Values of layer spacing and minimum direct gap for a set of sheets that contain indium

Below are the layer spacing and minimum direct gap of 13 sheets that contain indium, all calculated with rVV10 in the unnamed code.

```
crystal	form	layer spacing (Å)	minimum direct gap (eV)
In2SiS3	2 layers	5.909	1.9
AlIn3Se4	2 layers	4.978	1.5
InBiI2Br4	3 layers	6.561	2.0
ScInTe3	2 layers	10.886	0.6
In2Bi2Sb2Te9	2 layers	10.245	0.3
InGe2SbS5	2 layers	15.459	0.5
InGeBiTe4	2 layers	13.739	0.4
GaIn5Se6	2 layers	8.343	0.8
GaInS2	4 layers	7.944	0.6
GaInSe2	2 layers	8.215	0.8
InSe	2 layers	8.464	0.8
InS	2 layers	8.135	1.1
In2SeS	3 layers	8.280	0.7
```

Broadly speaking, a crystal with a larger minimum direct gap has a smaller layer spacing, but the pattern is not strict. Against this, GaIn5Se6 has a larger minimum direct gap than GaInS2 (0.8 eV against 0.6 eV), while its layer spacing is larger: 8.343 Å against 7.944 Å. The same goes for InBiI2Br4 compared with AlIn3Se4. Its minimum direct gap is larger, 2.0 eV versus 1.5 eV, but its layer spacing, at 6.561 Å, is larger than the 4.978 Å of AlIn3Se4.